For 15 crystals that contain cobalt, the density of states near the Fermi level, formation energy and volume per atom were computed with LDA. The program used was CP2K. The table summarises the results.

```
crystal        structure  DOS within 0.2 eV of the Fermi level (states/eV per atom)  formation energy (eV/atom)  volume per atom (Å³)
CoSbO3              P4mm                                                       0.49                       −1.14                10.690
ZnCo3NiCu3         P-6m2                                                       0.77                        0.07                10.772
MnCoGe          P6_3/mmc                                                       0.74                       −0.18                11.386
AlCo2Si2           P-3m1                                                       0.28                       −0.59                11.713
Co2Ni2SiGe3           Pm                                                       0.37                       −0.35                12.194
CoNiSi4             R-3m                                                       0.17                       −0.49                12.327
Al3Co2Ag            P2/m                                                       0.53                       −0.28                12.651
Al3CoCu             P3m1                                                       0.27                       −0.44                13.388
Co2IN               P3m1                                                       1.03                        0.18                14.253
Co2BiP             P-6m2                                                       0.46                       −0.09                14.676
CoHSe2              Cmcm                                                       0.38                       −0.19                15.789
CoTe           NiAs type                                                       0.83                        0.01                16.776
CoGe         zinc blende                                                       0.59                        0.56                16.902
CoNiSn4             R-3m                                                       0.37                       −0.06                18.778
CdCoTe2              R3m                                                       0.83                        0.07                27.482
```

In most cases, a crystal whose formation energy is higher also has a density of states near the Fermi level that is higher. The tendency does not hold for every pair. Compare CoNiSn4 and Al3Co2Ag: CoNiSn4 has the higher formation energy (−0.06 eV/atom against −0.28 eV/atom), while its density of states near the Fermi level is lower (0.37 states/eV per atom against 0.53 states/eV per atom).